The table lists the surface energy and mean nearest-neighbour distance of 8 films with (010) faces, calculated with EAM in LAMMPS.

```
crystal        crystal structure    film  surface energy (J/m²)  mean nearest-neighbour distance (Å)
FeCo(010)                 P2_1/m  12.0 Å                  1.778                                2.426
Fe3Co(010)                  Cmmm   6.0 Å                  1.605                                2.446
Co3NiCu(010)                Imm2   3.5 Å                  1.974                                2.486
Al7Cu(010)                  Cmmm  11.5 Å                  1.052                                2.640
WMo3(010)                   Cmmm   6.7 Å                  2.268                                2.710
TiMo(010)                   Cmmm  16.4 Å                  1.757                                2.761
Al2CuAg2(010)               Immm   5.9 Å                  1.126                                2.768
TiTa3(010)                  Cmmm   4.7 Å                  1.792                                2.773
```

No crystal in the table has a surface energy above that of WMo3(010), which is 2.268 J/m², and none has one below that of Al7Cu(010), which is 1.052 J/m². Sorting the crystals by mean nearest-neighbour distance leaves the surface energy without any clear order, so the two appear unrelated in this set. The 3 crystals that contain copper have a mean surface energy of 1.384 J/m². For the others, the mean is 1.840 J/m².